# Elastic constant C12, Young's modulus, density and mean nearest-neighbour distance of crystals that contain arsenic

For 9 crystals that contain arsenic, the elastic constant C12, Young's modulus, density and mean nearest-neighbour distance were calculated with PBEsol, using VASP, and the results are collected in the following table.

```
crystal      structure  C12 (GPa)  Young's modulus (GPa)  density (g/cm³)  mean nearest-neighbour distance (Å)
V3As             Pm-3n        123                 295.98            7.398                                2.407
YScAs2          P4/mmm         76                 135.13            5.366                                2.797
Y4AsPSe3         P-6m2         52                  39.56            4.860                                2.788
Ga4SbAs2P        I-42m         48                 104.00            5.180                                2.421
Al2Ga2SbAs3        R3m         43                  92.01            4.621                                2.476
AlGa2As2P        I-4m2         28                 111.68            4.395                                2.412
Al4Bi2SbAs       P-4m2         22                  69.72            5.206                                2.630
AlAsO4          P3_221         15                  56.91            3.304                                1.706
LiAsCl6            R-3          9                  21.67            2.764                                2.312
```

On the whole, the crystals with the higher elastic constant C12 are also those with the higher density. Y4AsPSe3 and Al4Bi2SbAs form an exception: with elastic constant C12 values of 52 GPa and 22 GPa, the density of Y4AsPSe3 (4.860 g/cm³) is lower than that of Al4Bi2SbAs (5.206 g/cm³). Averaged over the 4 crystals that contain aluminium, the elastic constant C12 is 27 GPa. For the remaining crystals the mean is 62 GPa. The elastic constant C12 ranges from 9 GPa for LiAsCl6 to 123 GPa for V3As.